## Summary of computed density of states near the Fermi level, maximum shift of a host atom, maximum atomic spin moment and defect formation energy for point defects in crystals that contain nickel

The table lists the density of states near the Fermi level, maximum shift of a host atom, maximum atomic spin moment and defect formation energy of 15 point defects in crystals that contain nickel, calculated with PBEsol in the unnamed code.

```
crystal,crystal structure,defect,DOS within 0.4 eV of the Fermi level (states/eV per atom),max. shift of a host atom (Å),max. spin moment of an atom (μB),defect formation energy (eV)
LaNi5,P6/mmm,"La vacancy, cell of 35 atoms",1.2,0.33,0.48,4.88
Th2Ni17,P6_3/mmc,"Ni vacancy (14-fold site), cell of 37 atoms",1.4,0.20,0.45,1.12
CoNiB,Ima2,"O interstitial, cell of 25 atoms",0.8,0.20,0.30,2.20
HfCoNiSi2,I-4m2,"Si-on-Co antisite, cell of 25 atoms",0.6,0.14,0.18,1.50
In2Ni9Sb,P4/mmm,"Ni vacancy (site 4 of 4), cell of 47 atoms",1.1,0.12,0.14,1.03
Fe4CoNi2Pd,Amm2,"Fe-on-Pd antisite, cell of 32 atoms",1.1,0.10,2.66,0.31
FeNiB2,I-4m2,"Fe vacancy, cell of 31 atoms",0.5,0.09,0.90,1.88
Ni2Pt,Immm,"Pt-on-Ni antisite, cell of 27 atoms",1.4,0.08,0.78,0.10
FeNi,Fmmm,"Ni vacancy (next to 6 Fe and 6 Ni), cell of 31 atoms",1.0,0.07,2.66,2.02
CoNi9Pd2,P4/mmm,"Pd-on-Ni antisite (site 2 of 4), cell of 48 atoms",1.4,0.06,1.83,0.16
MnCo4Ni3,P-4m2,"Ni vacancy (next to 8 Co, 2 Mn and 2 Ni), cell of 31 atoms",1.3,0.06,2.77,2.06
FeNi4Pd2Pt,Pmm2,"Ni vacancy (site 2 of 4), −0.5% biaxial strain in the (010) plane, cell of 31 atoms",1.1,0.05,2.94,1.49
FeCoNi,I4mm,"Co-on-Fe antisite, cell of 27 atoms",1.1,0.03,2.55,-0.04
Fe7Ni,Cmmm,"Fe-on-Ni antisite, cell of 32 atoms",1.0,0.02,2.44,-0.25
Co5Ni4,I4/mmm,"Co vacancy (next to 6 Co and 6 Ni), cell of 26 atoms",1.1,0.02,1.77,1.95
```

In most cases, a larger maximum atomic spin moment was accompanied by a smaller maximum shift of a host atom. The trend was broken by the Fe-on-Pd antisite in Fe4CoNi2Pd and the Co vacancy in Co5Ni4: although the maximum atomic spin moment was larger for the Fe-on-Pd antisite in Fe4CoNi2Pd (2.66 μB) than for the Co vacancy in Co5Ni4 (1.77 μB), the maximum shift of a host atom of the Fe-on-Pd antisite in Fe4CoNi2Pd was larger, at 0.10 Å against 0.02 Å. An additional deviation was observed between the La vacancy in LaNi5 and the Ni vacancy in In2Ni9Sb. Compared with the Ni vacancy in In2Ni9Sb, the La vacancy in LaNi5 showed a larger maximum atomic spin moment (0.48 μB against 0.14 μB), while its maximum shift of a host atom was larger (0.33 Å against 0.12 Å). Defect energies were calculated for neutral defects, with atoms exchanged with the pure elements.